# Crystals of space group Imma: minimum optical phonon frequency, effective electron mass and volume per atom

Calculated values of the minimum optical phonon frequency, effective electron mass and volume per atom are reported here for 7 crystals of space group Imma. All calculations used r2SCAN as implemented in the unnamed code.

| crystal | min. optical phonon at Γ (cm⁻¹) | electron mass (mₑ) | volume per atom (Å³) |
|---|---|---|---|
| HfSnS4 | 36.4 | 0.2 | 23.583 |
| MgGaInO4 | 97.7 | 0.3 | 11.573 |
| PtSnSe4 | 60.0 | 0.4 | 25.567 |
| PtSnS4 | 75.4 | 0.5 | 22.263 |
| Ca3SiSe | -67.0 | 0.6 | 30.928 |
| SiO2 | -66.3 | 0.6 | 18.537 |
| YAlO3 | 103.2 | 0.8 | 10.117 |

Crystals with a larger volume per atom tend to have a lower minimum optical phonon frequency. PtSnSe4 and SiO2 run against this tendency. The volume per atom of PtSnSe4 is larger (25.567 Å³ against 18.537 Å³), yet its minimum optical phonon frequency is higher (60.0 cm⁻¹ against -66.3 cm⁻¹). Of all entries, the minimum optical phonon frequency is highest for YAlO3, at 103.2 cm⁻¹, and lowest for Ca3SiSe, at -67.0 cm⁻¹.

Negative entries in the phonon frequency table represent imaginary frequencies, and a structure that shows them is not stable in the form given.